A comparison of density, formation energy and mean nearest-neighbour distance across crystals of space group P3m1

Calculations with PET-OMAD-S in UPET provide the density, formation energy and mean nearest-neighbour distance of the 13 crystals of space group P3m1 shown in the table below.

| crystal | density (g/cm³) | formation energy (eV/atom) | mean nearest-neighbour distance (Å) |
|---|---|---|---|
| ScAl2InN4 | 4.445 | −1.097 | 1.963 |
| Zn2CdHgSe2S2 | 5.846 | −0.550 | 2.403 |
| CdPbS2 | 5.462 | −0.448 | 2.595 |
| Al3GaAs2P2 | 3.486 | −0.457 | 2.396 |
| Mg3Se2S | 2.923 | −1.274 | 2.505 |
| Y2AlInN4 | 5.065 | −1.046 | 2.084 |
| TiW3C2N2 | 13.366 | −0.598 | 2.154 |
| Si3Ge5 | 4.301 | 0.012 | 2.394 |
| Ru3Mo2 | 11.630 | 0.087 | 2.670 |
| AgSn | 8.797 | 0.075 | 2.898 |
| Zr2CN | 7.059 | −1.503 | 2.289 |
| LuCuIN | 8.159 | −0.781 | 2.147 |
| PdPtBiSb | 12.270 | −0.366 | 2.753 |

In general, the formation energy increases with the mean nearest-neighbour distance, although the correspondence is not strict. One departure concerns Mg3Se2S and TiW3C2N2. With a mean nearest-neighbour distance of 2.505 Å, Mg3Se2S exceeds TiW3C2N2 (2.154 Å), while its formation energy, at −1.274 eV/atom, is lower than that of TiW3C2N2, at −0.598 eV/atom. The mean nearest-neighbour distance ranges from 1.963 Å for ScAl2InN4 to 2.898 Å for AgSn.